This page collects calculated density and volume per atom for 14 elemental crystals. The calculations used TPSS in JDFTx 1.7.0.

```
crystal  structure  density (g/cm³)  volume per atom (Å³)
Pt             bcc            20.78                 15.59
Au             bcc            18.73                 17.46
Pd             bcc            11.87                 14.89
Pb             bcc            11.58                 29.72
Mo             bcc            10.22                 15.59
Nb             fcc             8.32                 18.54
In             bcc             7.33                 26.02
Zn             bcc             7.30                 14.87
La             bcc             6.34                 36.36
Ga           Pm-3m             6.04                 19.16
As            R-3m             5.50                 22.62
Ti             bcc             4.67                 17.02
Ti             fcc             4.62                 17.22
Al             bcc             2.63                 17.02
```

In these crystals, volume per atom and density do not appear to be related in any clear way. We compute density from two numbers: the mean atomic mass and the volume per atom. Divide the first by the second. For mass in u and volume in Å³, the factor 1.6605 converts the result to g/cm³. The density ranges from 2.63 g/cm³ for Al to 20.78 g/cm³ for Pt.